Computed volume per atom and birefringence across crystals of space group R3

Listed are 8 crystals of space group R3 together with their volume per atom and birefringence. The numbers come from calculations with r2SCAN, run in the unnamed code.

```
crystal     volume per atom (Å³)  birefringence, extraordinary less ordinary index
SiBPN4                     11.72                                           −0.0167
YIn3O6                     13.20                                           −0.0590
Mg2GeSnO6                  10.28                                           −0.0920
MgTiZnSnO6                 10.86                                           −0.1872
Mg2TiSnO6                  10.77                                           −0.1869
ScIn3O6                    12.49                                           −0.0611
TiZn2SnO6                  10.88                                           −0.1648
HfZn2SiO6                   9.95                                           −0.0308
```

Of all entries, YIn3O6 has the largest volume per atom (13.20 Å³) and HfZn2SiO6 has the smallest volume per atom (9.95 Å³). The birefringence does not appear to depend in any clear way on the volume per atom for these crystals. Among these crystals, 4 contain tin. Their mean volume per atom is 10.70 Å³, while the rest have a mean volume per atom of 11.84 Å³.

Whether a crystal in this list can be made is a separate question that such calculations do not answer, and some exist only on paper.